## Crystals that contain oxygen and their calculated band gap and mean nearest-neighbour distance

The following values are calculated, not measured: band gap and mean nearest-neighbour distance for 8 crystals that contain oxygen, obtained with BLYP in SIESTA 5.4.2.

```
crystal    structure  band gap (eV)  mean nearest-neighbour distance (Å)
HfO2          Pca2_1           4.27                               2.0805
Na2TaNbO6         C2           3.66                               2.0674
TiO2        P4_2/nmc           2.51                               1.9054
Ca2ScNbO6     P4/mmm           1.27                               2.1401
Zn2SO          P-4m2           0.62                               2.1607
CoAgO2        P6_3mc           0.00                               2.1427
Ca2NbSbO6     P4/mmm           0.00                               2.2335
CoAgO2          R-3m           0.00                               2.1425
```

The mean nearest-neighbour distance and the band gap broadly move in opposite directions. Crystals with a larger mean nearest-neighbour distance mostly have a smaller band gap. This does not hold for HfO2 and TiO2. Although the mean nearest-neighbour distance of HfO2 is larger (2.0805 Å compared with 1.9054 Å), its band gap is larger (4.27 eV compared with 2.51 eV).